## Shear modulus, mean nearest-neighbour distance and Debye temperature for a set of crystals that contain tungsten

The table lists the shear modulus, mean nearest-neighbour distance and Debye temperature of 12 crystals that contain tungsten, calculated with EAM in LAMMPS.

| crystal | structure | shear modulus (GPa) | mean nearest-neighbour distance (Å) | elastic Debye temperature (K) |
|---|---|---|---|---|
| Ta3WMo2 | Amm2 | 95.24 | 2.770 | 326 |
| AgW4 | I4/mmm | 112.89 | 2.756 | 337 |
| TaW2Mo2 | Cm | 121.24 | 2.746 | 371 |
| TaW3Mo2 | Amm2 | 128.08 | 2.744 | 374 |
| Ti3TaW4 | Cmmm | 82.71 | 2.743 | 327 |
| TaW5Mo2 | Pm | 135.30 | 2.734 | 375 |
| WMo6 | Fmmm | 128.90 | 2.729 | 445 |
| WMo6 | C2/m | 129.17 | 2.728 | 445 |
| TiW6 | C2/m | 133.74 | 2.722 | 369 |
| NiPt3W | Cm | 45.52 | 2.666 | 215 |
| Ta2PtW | Ama2 | 77.04 | 2.659 | 270 |
| AlAgPt2W12 | P2/m | 129.57 | 2.631 | 360 |

The highest shear modulus belongs to TaW5Mo2, at 135.30 GPa. The lowest shear modulus belongs to NiPt3W, at 45.52 GPa. Crystals with a higher shear modulus tend to have a higher Debye temperature as well, though not without exception.

An exception can be seen in TiW6 and WMo6 (Fmmm). With a shear modulus of 133.74 GPa against 128.90 GPa, TiW6 has the higher shear modulus, and still its Debye temperature is lower: 369 K against 445 K for WMo6 (Fmmm). The 3 crystals that contain platinum have a mean shear modulus of 84.04 GPa. For the others, the mean is 118.59 GPa.